# Computed density of states near the Fermi level and work function of sheets that contain sulfur

Using CP2K with PBEsol, I obtained density of states near the Fermi level and work function for 12 sheets that contain sulfur. These are listed in the table. The geometries had been relaxed with PBE+D3(BJ) before I ran these calculations.

```
crystal                            form  DOS within 0.2 eV of the Fermi level (states/eV per atom)  work function (eV)
TiMoS4                         2 layers                                                       0.54                6.27
NbWSe2S2                       2 layers                                                       0.41                5.60
TaMoSe2S2                      2 layers                                                       0.58                5.72
ReSeS                          4 layers                                                       0.59                4.15
NbWS4                      single layer                                                       0.47                6.00
NbMoS4                         3 layers                                                       0.50                6.13
HfVS4                      single layer                                                       0.46                5.92
TaNbPdS6                       2 layers                                                       0.16                5.66
NbSeS                          4 layers                                                       0.86                5.76
TaS2       turned 180°, S over a hollow                                                       0.72                6.04
NbWMoS6                        2 layers                                                       0.38                5.94
ReWMo2S8                   single layer                                                       0.40                4.31
```

In this table, knowing the work function of a crystal tells me little about its density of states near the Fermi level. I obtain almost equal work functions for TaMoSe2S2 and NbSeS, 5.72 eV and 5.76 eV, yet a density of states near the Fermi level of 0.58 states/eV per atom for TaMoSe2S2 and 0.86 states/eV per atom for NbSeS.